The lattice parameter c, minimum optical phonon frequency and Fermi velocity shown here for 7 crystals of space group P4/mmm that contain tellurium come from r2SCAN calculations run in the unnamed code.

| crystal | c (Å) | min. optical phonon at Γ (cm⁻¹) | mean Fermi velocity (×10⁵ m/s) |
|---|---|---|---|
| GaAgTeSe | 5.6604 | -86.1 | 8.42 |
| In2TeSe | 6.0865 | -41.0 | 9.01 |
| GaInTe2 | 6.1399 | 31.1 | 8.37 |
| GaAuTeSe | 5.5910 | -75.0 | 10.80 |
| Eu2TeS | 6.2663 | 46.8 | 1.39 |
| GaCuTeSe | 5.5422 | -42.0 | 7.37 |
| Hg2TeS | 5.8666 | -30.7 | 6.55 |

The highest minimum optical phonon frequency in the table belongs to Eu2TeS, at 46.8 cm⁻¹, and the lowest minimum optical phonon frequency belongs to GaAgTeSe, at -86.1 cm⁻¹. In most cases, the crystals with a higher minimum optical phonon frequency also show a larger lattice parameter c. Not every pair fits. The minimum optical phonon frequency of GaCuTeSe is higher than that of GaAgTeSe (-42.0 cm⁻¹ against -86.1 cm⁻¹), and still the lattice parameter c of GaCuTeSe is smaller (5.5422 Å against 5.6604 Å). The mean minimum optical phonon frequency is -61.0 cm⁻¹ across the 4 crystals that contain selenium, compared with 15.7 cm⁻¹ across the others. The series GaCuTeSe -42.0 cm⁻¹, GaAgTeSe -86.1 cm⁻¹, GaAuTeSe -75.0 cm⁻¹ swaps one element for the next one down its group, and the minimum optical phonon frequency goes up at some steps and down at others.

The table uses negative numbers for imaginary frequencies. If one appears, the structure as shown is not a stable one.